Using SIESTA 5.4.2 with PBEsol, we computed the minimum direct gaps of 10 crystals that contain aluminium. The table gives the values. We did not relax the structures again. They had been relaxed earlier with HSE06. We did not compute the mean atomic mass. It was obtained from the chemical formula.

| crystal | structure | mean atomic mass (u) | minimum direct gap (eV) |
|---|---|---|---|
| Al4C3 | R-3m | 21 | 1.9 |
| Al3B3SbP2N3 | P31m | 28 | 0.6 |
| Sr3Al2O6 | I4/mmm | 38 | 2.1 |
| AlWO4 | C2/m | 46 | 1.1 |
| LaLuAl2O6 | P-3m1 | 46 | 3.6 |
| Al4Sb2AsP | Cm | 57 | 1.0 |
| AlGaTeS2 | Pmm2 | 58 | 2.3 |
| Ba2TaAlO6 | Fm-3m | 58 | 3.6 |
| AlGa2As2P | Imm2 | 58 | 1.4 |
| AlAgSe2 | I-42d | 73 | 1.4 |

We split the table into the 3 crystals that contain phosphorus and the rest. Their mean minimum direct gaps were 1.0 eV and 2.3 eV. We found no clear connection between the minimum direct gap and the mean atomic mass of these crystals.